Calculated transverse speed of sound, longitudinal speed of sound, bulk modulus and mean nearest-neighbour distance for crystals that contain cobalt

The table lists the transverse speed of sound, longitudinal speed of sound, bulk modulus and mean nearest-neighbour distance of 17 crystals that contain cobalt, calculated with PET-OMat-S in UPET 0.3.1.

| crystal | transverse speed of sound (km/s) | longitudinal speed of sound (km/s) | bulk modulus (GPa) | mean nearest-neighbour distance (Å) |
|---|---|---|---|---|
| Co5CuTe8 (F-43m) | 1.95 | 3.83 | 72.90 | 2.505 |
| CoNi2AuSn4 (P2/m) | 1.97 | 4.01 | 102.31 | 2.576 |
| Nb2CoCuSn2 (P3m1) | 2.48 | 4.77 | 127.37 | 2.629 |
| Co2PtO4 (Imma) | 2.43 | 4.96 | 130.18 | 2.023 |
| MnFe2Co (P4mm) | 3.31 | 5.53 | 131.53 | 2.451 |
| Co2PdPtGe4 (Pm) | 2.35 | 4.66 | 140.31 | 2.422 |
| CoCuAgPt (Pmmm) | 1.70 | 3.93 | 143.90 | 2.641 |
| CoNi2PtSi8 (P4mm) | 2.63 | 5.83 | 146.92 | 2.349 |
| Co3Mo3Si2Sn2 (Pm) | 2.64 | 5.30 | 153.14 | 2.372 |
| CoRh (Pm) | 3.19 | 5.30 | 153.96 | 2.534 |
| VCoPt2Si4 (Pm) | 2.69 | 5.31 | 165.94 | 2.405 |
| Co2Cu2N (P4/mmm) | 2.85 | 5.70 | 170.92 | 2.039 |
| TiBeCo2 (Heusler) | 3.91 | 6.93 | 184.75 | 2.418 |
| TiCo6Si5Ge (P-6m2) | 4.38 | 7.47 | 198.62 | 2.364 |
| Ta8CoNi3 (P422) | 2.19 | 4.49 | 205.63 | 2.558 |
| Mn2CoSi (F-43m) | 3.96 | 7.05 | 211.18 | 2.438 |
| MnFe2CoB4 (Pm) | 4.59 | 8.00 | 251.46 | 1.970 |

MnFe2CoB4 has the highest transverse speed of sound in the table, at 4.59 km/s, and CoCuAgPt the lowest, at 1.70 km/s. Crystals with a higher longitudinal speed of sound mostly have a higher transverse speed of sound as well.

The trend fails for CoNi2PtSi8 against CoRh: CoNi2PtSi8 leads in longitudinal speed of sound (5.83 km/s against 5.30 km/s), but its transverse speed of sound is lower (2.63 km/s against 3.19 km/s). The mean transverse speed of sound is 3.95 km/s over the 3 crystals that contain manganese and 2.67 km/s over the others.